For 16 crystals of space group Amm2, the density, formation energy and mean nearest-neighbour distance were calculated with SevenNet-0+D3(BJ), using SevenNet, and the results are collected in the following table. The mean atomic mass is not a result of the calculations. It follows directly from the chemical formula.

```
crystal,density (g/cm³),formation energy (eV/atom),mean nearest-neighbour distance (Å),mean atomic mass (u)
In4SiSnO10,5.89,-1.8006,1.98,48
NbAlPb2O6,8.36,-2.1574,2.05,63
LaNbPb2O6,6.91,-2.2344,2.08,74
ScNbPb2O6,7.64,-2.3377,2.05,65
ScTaPb2O6,8.81,-2.4465,2.06,74
NaNbO3,4.24,-2.4618,2.03,33
HfTiPb2O6,9.00,-2.5300,2.03,74
Sr2ZrSnO6,5.65,-2.8366,2.20,48
SrZr2PbO6,6.45,-2.9089,2.14,57
SrHf2SnO6,7.74,-3.0588,2.12,66
BaTiO3,5.90,-3.2253,2.08,47
SrCaZr2O6,4.64,-3.2563,2.13,41
SrTiO3,5.06,-3.2777,2.09,37
Sr2HfTiO6,6.28,-3.3712,2.09,50
Sr2ZrHfO6,6.28,-3.3961,2.18,54
BaSrHf2O6,7.88,-3.5040,2.24,68
```

As the formation energy increases, the mean nearest-neighbour distance mostly decreases. An exception is Sr2ZrSnO6. Its formation energy of -2.8366 eV/atom exceeds the -3.3712 eV/atom of Sr2HfTiO6, but its mean nearest-neighbour distance, 2.20 Å, is larger than that of Sr2HfTiO6, 2.09 Å.